# Calculated maximum atomic spin moment and work function for films that contain manganese

For 10 films that contain manganese, the maximum atomic spin moment and work function were calculated with PBE in VASP 6.6.1 and collected in the table below.

```
crystal         crystal structure                    film  max. spin moment of an atom (μB)  work function (eV)
MnNi6Pt(111)                    –  8 Å, Mn at the surface                               3.8                 4.9
NbMnAs2(10-10)              P-3m1                   6.2 Å                               3.3                 4.8
MnNiP(010)                   Pnma                   6.9 Å                               3.3                 4.6
MnFe2Co(010)                 Imm2                   6.0 Å                               3.3                 4.7
MnAlGe(100)                P4/nmm                   3.9 Å                               3.3                 4.4
LuMnCoSi2(100)              I-4m2                   7.7 Å                               3.1                 4.2
NbMnP(010)                   Pnma                   5.4 Å                               3.0                 4.3
MnO2(100)                  rutile                   6.7 Å                               2.9                 6.8
MnCoB2(100)                Pmn2_1                   4.5 Å                               2.8                 5.0
NbMn2Al(110)              Heusler                   8.5 Å                               2.6                 4.6
```

In these data, the maximum atomic spin moment did not follow the work function in any recognisable way.